For 11 crystals of space group R3m we calculated the elastic constant C13, Poisson's ratio, mean nearest-neighbour distance and shear modulus with MACE-MPA-0, using MACE, and the results are collected in the following table.

```
crystal      C13 (GPa)  Poisson's ratio  mean nearest-neighbour distance (Å)  shear modulus (GPa)
Li2Ag               14           0.3669                               2.8119                    9
TlCdSbS             28           0.3608                               2.7265                   12
Mg2Hg2SeS3          32           0.3514                               2.5213                   16
SiGe7Sn2            37           0.3014                               2.4883                   29
Ge9Pb               37           0.2923                               2.5001                   30
InB4Sb5             60           0.3522                               2.3580                   27
CdCuO2              73           0.4152                               2.0410                   18
CdCoO2              84           0.4124                               2.0477                   22
Ti2NiPtGe2         106           0.3318                               2.4776                   56
Zn3CdSiSnO8        118           0.4221                               1.9147                   25
HfWMoC2            190           0.3340                               2.1514                  100
```

As a rule of thumb for this table, the elastic constant C13 is lower in crystals whose mean nearest-neighbour distance is larger. The tendency does not hold everywhere. Compare Ti2NiPtGe2 and CdCuO2: the mean nearest-neighbour distance is 2.4776 Å for Ti2NiPtGe2 and 2.0410 Å for CdCuO2, while the elastic constant C13 is 106 GPa for Ti2NiPtGe2 and 73 GPa for CdCuO2, so the elastic constant C13 of Ti2NiPtGe2 is higher. Of the crystals in the table, HfWMoC2 has the highest elastic constant C13, at 190 GPa, and Li2Ag has the lowest elastic constant C13, at 14 GPa.